Below are the work function and density of states near the Fermi level for 7 films that contain molybdenum. All values were calculated with BEEF-vdW using VASP 6.6.1. Structures were not relaxed with the method used here but earlier, with r2SCAN.

| crystal | crystal structure | film | work function (eV) | DOS within 0.2 eV of the Fermi level (states/eV per atom) |
|---|---|---|---|---|
| TaMoO4(100) | Cmmm | 10.4 Å | 4.5 | 0.47 |
| HfNb2MoC4(010) | C2/m | 7.9 Å | 4.0 | 0.53 |
| TiMoC2(10-10) | R-3m | 3.5 Å | 4.1 | 0.64 |
| Ta5W4Mo(101) | P4/mmm | 12.6 Å | 4.2 | 0.74 |
| TiTa4Mo5(110) | P4/mmm | 9.0 Å | 4.8 | 0.95 |
| Ni4Mo(101) | I4/m | 11.9 Å | 4.9 | 1.02 |
| TiNb2Mo3(110) | P4/mmm | 9.0 Å | 4.6 | 1.08 |

At the top of the range of density of states near the Fermi level is TiNb2Mo3(110) with 1.08 states/eV per atom. At the bottom is TaMoO4(100) with 0.47 states/eV per atom. On the whole, the work function is larger where the density of states near the Fermi level is higher. Against this tendency, TiMoC2(10-10) has a higher density of states near the Fermi level than TaMoO4(100) (0.64 states/eV per atom against 0.47 states/eV per atom) and still a smaller work function (4.1 eV against 4.5 eV).